### Computed elastic constant C33 and elastic constant C12 of crystals that contain molybdenum

Calculations with MACE-MPA-0 in MACE gave the elastic constant C33 and elastic constant C12 shown here. The table contains 15 crystals that contain molybdenum.

```
crystal	structure	C33 (GPa)	C12 (GPa)
La2CdMoO6	R-3	119.9	122.30
MgMoO4	I4_1/amd	120.1	109.42
CrMoPb2O8	I-4m2	137.6	27.47
MoPb2	P6_422	167.0	36.75
Ag2ReMoO6	R-3	205.4	108.70
Ti3MoGe4	R3	243.1	110.72
La2MoN2O2	P-6m2	250.4	162.40
CoCuMo2	P3m1	273.2	379.13
TiCuPtMo9	P4mm	277.0	244.49
CoNiMo2	P3m1	280.8	254.95
TiCo3Pt3Mo	P-4m2	345.9	193.11
CrMoN2	P4/mmm	440.2	263.89
Ti4WMo3C4N4	P3m1	540.6	200.47
CrMoC2	P-3m1	739.9	276.73
TiMo3N4	P6_3/mmc	752.6	259.60
```

In most cases, the crystal with the higher elastic constant C33 also has the higher elastic constant C12. Some pairs break this pattern. Ti4WMo3C4N4 and CoCuMo2 form an exception. The elastic constant C33 of Ti4WMo3C4N4 is 540.6 GPa, against 273.2 GPa for CoCuMo2. The elastic constant C12 of Ti4WMo3C4N4 is 200.47 GPa, which is lower than the 379.13 GPa of CoCuMo2. Split the table by whether the crystals contain oxygen. The 5 that do have a mean elastic constant C33 of 166.7 GPa. The others average 406.0 GPa.